Crystals that contain nickel: degree of spin polarisation near the Fermi level, maximum atomic spin moment and density of states near the Fermi level

Below you'll find degree of spin polarisation near the Fermi level, maximum atomic spin moment and density of states near the Fermi level for 11 crystals that contain nickel. These are calculated values (PBE, run in GPAW 26.7.0). The structures themselves come from an earlier relaxation with PBEsol, not with the method used here.

```
crystal             degree of spin polarisation (%)  max. spin moment of an atom (μB)  DOS within 0.2 eV of the Fermi level (states/eV per atom)
Ca2FeNiO6 (P4/mmm)                            30.87                              2.58                                                      0.437
MnFe2Ni3 (P2/m)                               22.14                              2.45                                                      0.958
Fe2Co5Ni (P4/mmm)                             61.19                              2.37                                                      1.089
AlCoNiCu (I-4m2)                              63.89                              0.73                                                      1.197
In2Co3Ni (Amm2)                               65.72                              1.48                                                      1.314
FeNi3 (Cu3Au type)                            57.74                              2.82                                                      0.732
Ni2Cu (I4/mmm)                                70.55                              0.51                                                      1.351
NiCu (P-3m1)                                  62.17                              0.46                                                      1.115
CrNiAs (P-62m)                                49.87                              2.58                                                      0.531
Fe2CoNi (I-4m2)                               43.29                              2.54                                                      0.850
VNi2Pd3SiGe2 (Pm)                             18.15                              1.05                                                      0.645
```

The maximum atomic spin moment ranges from 0.46 μB for NiCu up to 2.82 μB for FeNi3. Going up in density of states near the Fermi level, the maximum atomic spin moment mostly goes down: a higher density of states near the Fermi level tends to come with a smaller maximum atomic spin moment.

MnFe2Ni3 doesn't fit that tendency. Its density of states near the Fermi level is higher than that of VNi2Pd3SiGe2 (0.958 states/eV per atom against 0.645 states/eV per atom), yet its maximum atomic spin moment is larger (2.45 μB against 1.05 μB). A further case is In2Co3Ni versus NiCu: with 1.314 states/eV per atom against 1.115 states/eV per atom, In2Co3Ni has a higher density of states near the Fermi level, but with 1.48 μB against 0.46 μB, its maximum atomic spin moment is larger. Keep in mind that calculations like these don't tell you whether all of these crystals can actually be made. Some of them exist only on paper.